Calculated lattice parameter a and band gap of crystals of space group Ia-3 that contain oxygen

Listed in this table are 6 crystals of space group Ia-3 that contain oxygen, together with their lattice parameter a and band gap. All values were calculated with PBE using Quantum ESPRESSO 7.5.

```
crystal   a (Å)  band gap (eV)
V2O3      9.398           0.00
Mn2O3     9.494           0.00
La2O3    11.419           3.54
Sc2O3     9.893           3.87
Y2O3     10.659           4.15
Al2O3     8.990           5.22
```

Down one group of the periodic table, with all other elements unchanged, the band gap does not change in a single direction: Sc2O3 3.87 eV, Y2O3 4.15 eV, La2O3 3.54 eV. The lattice parameter a and the band gap do not appear to be related in any systematic way here.